The table below lists the mean nearest-neighbour distances of 10 crystals of space group C2/m, as calculated with PBE in VASP 6.6.1. The column for mean atomic mass is included for comparison. It is fixed by the formula rather than obtained from the calculations.

```json
[
  {"crystal": "Ge4Sn3Te7", "mean nearest-neighbour distance (Å)": 3.03, "mean atomic mass (u)": 109.99},
  {"crystal": "Sn2Te2SeS", "mean nearest-neighbour distance (Å)": 2.79, "mean atomic mass (u)": 100.61},
  {"crystal": "Ni3Pd", "mean nearest-neighbour distance (Å)": 2.50, "mean atomic mass (u)": 70.62},
  {"crystal": "LaLuO3", "mean nearest-neighbour distance (Å)": 2.25, "mean atomic mass (u)": 72.38},
  {"crystal": "Zr2Hf4NbN7", "mean nearest-neighbour distance (Å)": 2.23, "mean atomic mass (u)": 77.67},
  {"crystal": "Mg3ZnCd2O6", "mean nearest-neighbour distance (Å)": 2.14, "mean atomic mass (u)": 38.26},
  {"crystal": "InAg7O4", "mean nearest-neighbour distance (Å)": 2.11, "mean atomic mass (u)": 77.83},
  {"crystal": "LaYCu2O4", "mean nearest-neighbour distance (Å)": 1.96, "mean atomic mass (u)": 52.36},
  {"crystal": "Na2VPtO4", "mean nearest-neighbour distance (Å)": 1.95, "mean atomic mass (u)": 44.50},
  {"crystal": "Zn2P2O7", "mean nearest-neighbour distance (Å)": 1.63, "mean atomic mass (u)": 27.70}
]
```

- The largest mean nearest-neighbour distance in the table belongs to Ge4Sn3Te7, at 3.03 Å, and the smallest to Zn2P2O7, at 1.63 Å.
- Crystals with a larger mean nearest-neighbour distance mostly have a higher mean atomic mass as well.
- Compare Ni3Pd with InAg7O4. The mean nearest-neighbour distance of Ni3Pd is 2.50 Å, that of InAg7O4 2.11 Å, and yet the mean atomic mass of Ni3Pd (70.62 u) is lower than that of InAg7O4 (77.83 u).
- Likewise, Mg3ZnCd2O6 and LaYCu2O4 do not follow the pattern. The mean nearest-neighbour distance of Mg3ZnCd2O6 is larger than that of LaYCu2O4 (2.14 Å and 1.96 Å respectively), whereas its mean atomic mass is lower (38.26 u against 52.36 u).
- A similar mean nearest-neighbour distance does not mean a similar mean atomic mass. For Mg3ZnCd2O6 the values are 2.14 Å and 38.26 u, for InAg7O4 they are 2.11 Å and 77.83 u.